Crystals of space group Cc that contain phosphorus and their shear modulus, lattice parameter c and bulk modulus

The table below lists 6 crystals of space group Cc that contain phosphorus with their shear modulus, lattice parameter c and bulk modulus. All values were calculated with PET-MAD-S 1.6 in UPET.

```
crystal	shear modulus (GPa)	c (Å)	bulk modulus (GPa)
Nb4AsP3	96.05	6.22	167
LiPSe2	15.23	5.49	21
AlGaInAs2P	37.34	7.01	66
Si5GeP8	36.19	7.07	63
Al3AsP2	44.98	6.79	75
SrLa2P2Cl2	21.27	7.55	41
```

Knowing the bulk modulus of one of these crystals tells you little about its lattice parameter c. Among these crystals, SrLa2P2Cl2 has the largest lattice parameter c (7.55 Å) and LiPSe2 the smallest (5.49 Å).